I ran PBEsol calculations in VASP for 11 crystals that contain selenium, and the table gives the resulting densities. The mean atomic mass was not a result of the calculations but followed from the formula.

| crystal | density (g/cm³) | mean atomic mass (u) |
|---|---|---|
| Ta4SeS (P4mm) | 13.3 | 139.1 |
| Sn2TeSe (R-3m) | 6.4 | 111.0 |
| Cd3TeSeS (I4mm) | 6.8 | 96.0 |
| TlCuSeS (P-4) | 6.7 | 94.7 |
| InAgAuBSe4 (I-4) | 6.8 | 93.3 |
| Ga4Te3Se3 (C2) | 5.4 | 89.9 |
| GaAgSe2 (P-4m2) | 5.7 | 83.9 |
| ZnBeTeSe (P222_1) | 5.3 | 70.2 |
| VCr2AlSe6 (R3) | 5.6 | 65.6 |
| Ti5Se4 (I4/m) | 5.8 | 61.7 |
| LiScSe2 (R3m) | 3.4 | 52.5 |

- Crystals with a higher mean atomic mass mostly had a higher density as well.
- One exception was Ga4Te3Se3: its mean atomic mass was higher than that of Ti5Se4 (89.9 u against 61.7 u), yet its density was lower (5.4 g/cm³ against 5.8 g/cm³).
- Ga4Te3Se3 came out less dense than Ti5Se4 even though its atoms were heavier. This was because they took up more room, 27.72 Å³ per atom against 17.52 Å³, and density is the mean atomic mass divided by the volume per atom.
- Taking only the 3 crystals that contain sulfur, I got a mean density of 8.9 g/cm³. The others gave a mean of 5.5 g/cm³.